Computed density of states near the Fermi level and density of crystals of space group P-6m2

Here we look at 13 crystals of space group P-6m2. For each one the table gives density of states near the Fermi level and density, calculated with r2SCAN using GPAW 26.7.0.

| crystal | DOS within 0.2 eV of the Fermi level (states/eV per atom) | density (g/cm³) |
|---|---|---|
| Li6CS | 0.09 | 1.440 |
| Li6AlCu | 0.36 | 1.648 |
| Li6ZnCu | 0.37 | 2.192 |
| Zn2PCl | 0.12 | 4.060 |
| Be3InAs2P | 0.29 | 4.478 |
| TiNbAlC | 0.33 | 5.251 |
| SrAg4CS | 0.22 | 6.327 |
| Cd3Ge3B2C2 | 0.32 | 6.440 |
| SnPb | 0.14 | 7.072 |
| TiAlWC | 0.54 | 8.406 |
| CuPd2Sn | 0.38 | 9.096 |
| Cu7Ir | 0.41 | 9.971 |
| TaVN2 | 0.06 | 11.047 |

TaVN2 has the highest density in the table, 11.047 g/cm³. At the other end, Li6CS has the lowest density, 1.440 g/cm³. Knowing the density of states near the Fermi level of a crystal here tells us little about its density. The two are not clearly related. It helps to look at a subset. Among the crystals, 3 contain lithium. Their mean density is 1.760 g/cm³, against 7.215 g/cm³ for the remaining ones.